The table lists the surface energy, minimum direct gap, mean nearest-neighbour distance and electron affinity of 7 films that contain oxygen. All values were calculated with LDA in VASP 6.6.1.

```
crystal,crystal structure,film,surface energy (J/m²),minimum direct gap (eV),mean nearest-neighbour distance (Å),electron affinity (eV)
ScAlCu2O4(11-20),P-3m1,6.0 Å,1.178,1.862,1.823,2.9
LiNbO3(11-20),R3c,5.1 Å,1.218,3.535,1.856,3.4
ScAlO3(11-20),R-3,7.5 Å,1.815,3.445,1.874,3.2
TiO2(001),I4_1/amd,14.2 Å,1.359,1.767,1.915,5.1
Li2NbBiO6(11-20),R-3,5.1 Å,1.117,1.267,1.921,5.8
Ag2O(111),Pn-3m,8.0 Å,0.744,0.653,2.017,4.8
Au4S3O3(100),C2,12.9 Å,1.267,0.289,2.083,5.8
```

On the whole, the mean nearest-neighbour distance drops as the minimum direct gap rises, though not in every case. LiNbO3(11-20) and ScAlCu2O4(11-20) go against this. LiNbO3(11-20) has the larger minimum direct gap (3.535 eV against 1.862 eV), yet its mean nearest-neighbour distance is larger (1.856 Å against 1.823 Å). The largest minimum direct gap belongs to LiNbO3(11-20) (3.535 eV), the smallest minimum direct gap to Au4S3O3(100) (0.289 eV).